# Young's modulus, Poisson's ratio and minimum optical phonon frequency of crystals that contain ruthenium

Using UPET 0.3.1 and PET-OMAD-S, the Young's modulus, Poisson's ratio and minimum optical phonon frequency were calculated for 8 crystals that contain ruthenium, as listed in the table below.

```
crystal     structure  Young's modulus (GPa)  Poisson's ratio  min. optical phonon at Γ (cm⁻¹)
Ti2CuRu          P4mm                    184            0.306                              151
Al3CoNiRu        P4mm                    244            0.272                              138
HfTlIrRu        F-43m                    226            0.314                              136
AlGaRu2        P4/mmm                    247            0.301                              135
GaAgPtRu        F-43m                    131            0.390                              133
GaRu2P           P2_1                    227            0.292                              127
Ru2SiGe          P2_1                    220            0.302                              124
Zr3Hf3RuN7       I4mm                    359            0.262                               63
```

- As a rule, the Poisson's ratio goes down as the Young's modulus goes up, though not in every case.
- HfTlIrRu does not fit this tendency. Its Young's modulus is higher than that of Ti2CuRu (226 GPa against 184 GPa), yet its Poisson's ratio is higher (0.314 against 0.306).
- On average, the Poisson's ratio comes to 0.328 for the 3 crystals that contain gallium and to 0.291 for the remaining ones.